### On the minimum direct gaps of crystals that contain aluminium

The minimum direct gaps of 12 crystals that contain aluminium were calculated with PBE by means of FLEUR. The values are reported in the table below. Unlike the other quantities, the mean atomic mass follows from the formula and is not a calculated result.

```json
[
  {"crystal": "AlGaInN3", "structure": "Cm", "minimum direct gap (eV)": 1.258, "mean atomic mass (u)": 42},
  {"crystal": "Sc2AlInN4", "structure": "P3m1", "minimum direct gap (eV)": 1.931, "mean atomic mass (u)": 36},
  {"crystal": "AlGaIn2N4", "structure": "I-42m", "minimum direct gap (eV)": 0.679, "mean atomic mass (u)": 48},
  {"crystal": "Al2O3", "structure": "C2/m", "minimum direct gap (eV)": 4.743, "mean atomic mass (u)": 20},
  {"crystal": "ScAl3O6", "structure": "P-3m1", "minimum direct gap (eV)": 4.133, "mean atomic mass (u)": 22},
  {"crystal": "Al2GaInP4", "structure": "P-42m", "minimum direct gap (eV)": 1.568, "mean atomic mass (u)": 45},
  {"crystal": "Sc2AlGaN4", "structure": "R3m", "minimum direct gap (eV)": 1.470, "mean atomic mass (u)": 30},
  {"crystal": "AlSbO3", "structure": "R-3c", "minimum direct gap (eV)": 1.909, "mean atomic mass (u)": 39},
  {"crystal": "AlGaO3", "structure": "R-3", "minimum direct gap (eV)": 3.897, "mean atomic mass (u)": 29},
  {"crystal": "YAlO3", "structure": "Pnma", "minimum direct gap (eV)": 5.687, "mean atomic mass (u)": 33},
  {"crystal": "AlAgO2", "structure": "P6_3/mmc", "minimum direct gap (eV)": 2.397, "mean atomic mass (u)": 42},
  {"crystal": "MgAl2C2", "structure": "P-3m1", "minimum direct gap (eV)": 2.974, "mean atomic mass (u)": 20}
]
```

A tendency is seen for the mean atomic mass to decrease as the minimum direct gap increases: crystals with a larger minimum direct gap mostly show a lower mean atomic mass. The tendency does not hold for YAlO3 and MgAl2C2. Here YAlO3 has the larger minimum direct gap (5.687 eV, against 2.974 eV for MgAl2C2), but its mean atomic mass, 33 u, is higher than the 20 u found for MgAl2C2.